Table of change in volume per atom and maximum gap near the Fermi level for point defects in crystals that contain selenium

Below you'll find 18 point defects in crystals that contain selenium with their change in volume per atom and maximum gap near the Fermi level. These are calculated values. The method was r2SCAN+D3(BJ), run in GPAW 26.7.0.

| crystal | crystal structure | defect | change in volume (%) | max. gap near the Fermi level (eV) |
|---|---|---|---|---|
| SnSeS | P2_1/m | 25% Al | -6.84 | 0.851 |
| Se | P3_221 | 5.56% P | -5.16 | 0.388 |
| Sn2SeS3 | P3m1 | 12.5% Al | -1.86 | 0.786 |
| HfSe2 | CdI2 type | As-doped, cell of 27 atoms | -1.80 | 0.605 |
| WTeSe | P6_3mc | P-doped, cell of 24 atoms | -1.17 | 0.418 |
| W4Se3S5 | Pm | 25% V | -1.13 | 0.694 |
| Sb2Se3 | Pnma | 8.33% As | -0.73 | 0.629 |
| WMoSe2S2 | Pm | 25% P | -0.42 | 0.230 |
| Ga2SeS | R3m | As-doped, cell of 32 atoms | -0.36 | 1.295 |
| W2SeS3 | Pmm2 | Re-doped, cell of 24 atoms | -0.09 | 0.568 |
| MgSe | zinc blende | 12.5% Al | 0.12 | 2.744 |
| In2SeS | P-6m2 | 25% Cd | 0.41 | 0.783 |
| Al2TeSe | P6_3mc | Sb-doped, cell of 32 atoms | 0.73 | 0.737 |
| WSnSeS3 | P3m1 | Br-doped, cell of 24 atoms | 0.92 | 0.285 |
| MoSeS | P-3m1 | Te-doped, cell of 36 atoms | 1.08 | 0.546 |
| Ga2InSe3 | P3m1 | I-doped, cell of 36 atoms | 1.88 | 0.933 |
| GaSe | P-6m2 | Pb-doped, cell of 32 atoms | 2.29 | 0.341 |
| GeSeS | P3m1 | Ta-doped, cell of 27 atoms | 2.46 | 0.331 |

- The change in volume per atom of Ta-doped GeSeS is the largest here, 2.46 %. The change in volume per atom of SnSeS with 25% Al is the smallest, -6.84 %.
- Sorting by change in volume per atom doesn't bring the maximum gap near the Fermi level into any clear order.
- 3 crystals in the table contain tin. Their mean change in volume per atom is -2.59 %, against -0.13 % for the others.